Below are 10 crystals that contain arsenic. For each, mean nearest-neighbour distance, density and formation energy were computed with PBE in VASP.

```
crystal             mean nearest-neighbour distance (Å)  density (g/cm³)  formation energy (eV/atom)
Ga2In3SbAsP3 (Pm)                                2.5349              4.8                      −0.205
AlIn3Sb2As2 (R3m)                                2.6751              5.1                      −0.174
Al4B4Sb5As3 (P3m1)                               2.3466              4.7                       0.166
Ga5AsP4 (Imm2)                                   2.3911              4.3                      −0.403
In7As3P4 (R3m)                                   2.6021              4.9                      −0.229
AlInSbAs (Pmm2)                                  2.6170              4.7                      −0.216
Mg3AsP (Cmme)                                    2.6235              2.6                      −0.481
Al2Ga2AsN3 (Cm)                                  2.0137              4.7                      −0.464
GaAlAs2 (Pmn2_1)                                 2.4832              4.3                      −0.416
Ga3InSb3As (R3m)                                 2.6281              5.3                      −0.163
```

Crystals with a higher formation energy tend to have a higher density. One exception is Al4B4Sb5As3. Its formation energy is higher than that of In7As3P4, 0.166 eV/atom against −0.229 eV/atom. Yet its density is lower, 4.7 g/cm³ against 4.9 g/cm³. A further exception: Ga5AsP4 has a higher formation energy than Al2Ga2AsN3 (−0.403 eV/atom vs. −0.464 eV/atom), but its density is lower (4.3 g/cm³ vs. 4.7 g/cm³). At the top for formation energy stands Al4B4Sb5As3, with 0.166 eV/atom. At the bottom stands Mg3AsP, with −0.481 eV/atom. Split the table. The 5 crystals that contain antimony average −0.118 eV/atom in formation energy, the remaining ones −0.399 eV/atom.